Below you will find 12 crystals of space group R3m. Their band gaps were computed with G0W0@PBEsol in VASP 6.6.1. Before running these calculations, we relaxed all structures with r2SCAN. Unlike the other columns, the mean atomic mass is taken from the formula and not from the calculations.

```
crystal     mean atomic mass (u)  band gap (eV)
KNO3                        20.2          7.051
RbO3F                       30.5          5.500
NaNbO3                      32.8          3.929
RbClO3                      33.8          8.669
RbBrO3                      42.7          6.538
Rb2IBrO6                    47.4          5.585
AlGaAsP                     50.7          2.051
Al3GaAs3P                   50.8          1.820
Al2In3P5                    55.3          1.622
GaAlAs2                     61.6          1.701
Al3GaSbAs3                  62.1          1.145
MgHgS2                      72.3          1.456
```

Among these crystals, RbClO3 has the largest band gap (8.669 eV) and Al3GaSbAs3 the smallest (1.145 eV). On the whole, a larger band gap goes with a lower mean atomic mass in this table. Expect some exceptions.

The tendency does not hold for RbClO3 and RbO3F. The band gap of RbClO3 is 8.669 eV and that of RbO3F is 5.500 eV, but the mean atomic mass of RbClO3 (33.8 u) is higher than that of RbO3F (30.5 u). The 6 crystals that contain oxygen have a mean band gap of 6.212 eV. For the others the mean is 1.633 eV.